The table below lists the density of states near the Fermi level, maximum atomic spin moment, distance to the site's neighbours and change in volume per atom of 8 point defects in crystals that contain cobalt, as calculated with PBE in VASP 6.6.1.

| crystal | crystal structure | defect | DOS within 0.4 eV of the Fermi level (states/eV per atom) | max. spin moment of an atom (μB) | mean distance to neighbours (Å) | change in volume (%) |
|---|---|---|---|---|---|---|
| TaCo2 | cubic Laves | 12.5% Mo | 1.492 | 0.37 | 2.795 | -0.580 |
| Al2CoPt | P4/mmm | 12.5% Pd | 0.392 | 0.80 | 2.792 | -0.154 |
| CoSe2 | Pa-3 | 6.25% Cl | 0.562 | 0.92 | 2.550 | 0.154 |
| ScCo2 | cubic Laves | 25% Zr | 1.220 | 0.99 | 2.891 | 0.089 |
| Co2NiSi6 | P-3m1 | 25% Mn | 0.326 | 1.43 | 2.378 | 1.359 |
| Co | fcc | 3.7% Ru | 1.212 | 1.73 | 2.530 | 1.684 |
| Fe3CoNi8 | Pmmm | 12.5% Au | 0.930 | 2.92 | 2.611 | 5.727 |
| MnCoSb | half-Heusler | Cu-doped, cell of 24 atoms | 0.559 | 3.40 | 2.586 | 1.494 |

For most entries, a larger maximum atomic spin moment is accompanied by a larger change in volume per atom. ScCo2 with 25% Zr and CoSe2 with 6.25% Cl run against this tendency. Although ScCo2 with 25% Zr has the larger maximum atomic spin moment (0.99 μB, compared with 0.92 μB for CoSe2 with 6.25% Cl), its change in volume per atom of 0.089 % is smaller than the 0.154 % of CoSe2 with 6.25% Cl. Fe3CoNi8 with 12.5% Au is found to have the largest change in volume per atom in the table (5.727 %), while TaCo2 with 12.5% Mo has the smallest (-0.580 %).